# Films that contain mercury: work function, mean nearest-neighbour distance and surface energy

Here we look at 7 films that contain mercury. Their work function, mean nearest-neighbour distance and surface energy were calculated with r2SCAN, using VASP, and are collected in the table.

| crystal | crystal structure | film | work function (eV) | mean nearest-neighbour distance (Å) | surface energy (J/m²) |
|---|---|---|---|---|---|
| HgPt3(111) | Cu3Au type | 4.6 Å | 5.2 | 2.7475 | 1.214 |
| Cd4HgO5(001) | I4/m | 4.7 Å | 5.1 | 2.3471 | 0.730 |
| LaHg2(11-20) | P6/mmm | 7.5 Å | 3.8 | 3.0981 | 0.925 |
| YHg(110) | CsCl type | 13.0 Å | 3.7 | 3.1689 | 0.999 |
| LiHg(110) | CsCl type | 9.2 Å | 3.5 | 2.8222 | 0.567 |
| CaHg(110) | CsCl type | 10.5 Å | 3.2 | 3.2073 | 0.655 |
| KHg2(110) | Imma | 4.3 Å | 2.7 | 3.2371 | 0.314 |

Of the crystals in the table, HgPt3(111) has the largest work function, 5.2 eV, and KHg2(110) the smallest, 2.7 eV. Crystals with a larger mean nearest-neighbour distance mostly have a smaller work function. Check HgPt3(111) and Cd4HgO5(001) for yourself. HgPt3(111) has the larger mean nearest-neighbour distance (2.7475 Å, against 2.3471 Å for Cd4HgO5(001)), yet its work function (5.2 eV) is larger than that of Cd4HgO5(001) (5.1 eV).